## Properties of crystals that contain cadmium: mean nearest-neighbour distance and Young's modulus

Listed here are mean nearest-neighbour distance and Young's modulus for 11 crystals that contain cadmium. The values were obtained from calculations with PBEsol in VASP. The mean atomic mass was obtained from the formula, not from the calculations. Calculations of this kind do not establish that every one of these crystals can be made. Some of them exist only on paper.

| crystal | mean nearest-neighbour distance (Å) | Young's modulus (GPa) | mean atomic mass (u) |
|---|---|---|---|
| CdPb3Te4 (Pm-3m) | 3.170 | 61.4 | 155.55 |
| CdPbSe2 (R-3m) | 2.888 | 65.5 | 119.39 |
| Cd2TeSe (P3m1) | 2.683 | 38.3 | 107.85 |
| BaSrCd4As4 (C2/m) | 2.810 | 73.7 | 97.43 |
| Mg3ZnCd2Te6 (P31m) | 2.724 | 35.6 | 94.06 |
| SrCd2SbP (P3m1) | 2.814 | 64.6 | 93.03 |
| Cd2Sn2AsP3 (C2) | 2.540 | 74.1 | 78.76 |
| CdCu2SnO4 (C2/m) | 1.912 | 88.9 | 52.78 |
| ZnCdCu2O4 (P4/mmm) | 2.183 | 122.9 | 46.11 |
| CdSiO3 (R-3c) | 1.901 | 315.7 | 37.70 |
| V2ZnCdO7 (C2) | 1.786 | 66.6 | 35.61 |

In general, the Young's modulus is lower where the mean atomic mass is higher. An exception is seen for CdPbSe2 and Mg3ZnCd2Te6: CdPbSe2 has the higher mean atomic mass of the two (119.39 u against 94.06 u), yet its Young's modulus is higher (65.5 GPa against 35.6 GPa). Another exception is found for CdCu2SnO4 and V2ZnCdO7. Although CdCu2SnO4 has the higher mean atomic mass (52.78 u against 35.61 u), its Young's modulus of 88.9 GPa is higher than that of V2ZnCdO7 (66.6 GPa).